**Calculated lattice parameter b, minimum optical phonon frequency and Young's modulus of crystals of space group P1 that contain oxygen**

So far I have finished 9 crystals of space group P1 that contain oxygen. The table shows their lattice parameter b, minimum optical phonon frequency and Young's modulus, all calculated with SevenNet-l3i5+D3(BJ) in SevenNet 0.13.0.

```
crystal	b (Å)	min. optical phonon at Γ (cm⁻¹)	Young's modulus (GPa)
Mg3ZnSi2Sn2O12	6.817	109.09	120.53
Mg3Ti2ZnSi2O12	6.591	114.26	134.80
ZrNb2Si3O12	5.884	37.10	37.10
ZrHf2Si3O12	5.808	32.74	38.81
ZrSi3Sn2O12	5.664	42.09	58.57
ZrHfSi2N4O2	5.486	127.94	137.60
HfSi2PbN4O2	5.477	89.59	121.16
HfTiSi2N4O2	5.377	123.66	147.52
ZrHf3O8	5.215	117.49	233.55
```

I find the highest minimum optical phonon frequency for ZrHfSi2N4O2, at 127.94 cm⁻¹, and the lowest minimum optical phonon frequency for ZrHf2Si3O12, at 32.74 cm⁻¹. As far as I can see, the minimum optical phonon frequency tends to follow the Young's modulus: where the Young's modulus is higher, the minimum optical phonon frequency is usually higher too. The trend fails for ZrHf3O8 and ZrHfSi2N4O2. ZrHf3O8 leads in Young's modulus, 233.55 GPa to 137.60 GPa, and yet its minimum optical phonon frequency of 117.49 cm⁻¹ is lower than the 127.94 cm⁻¹ of ZrHfSi2N4O2. The mean minimum optical phonon frequency differs between the two groups, at 113.73 cm⁻¹ for the 3 crystals that contain nitrogen and 75.46 cm⁻¹ for all others.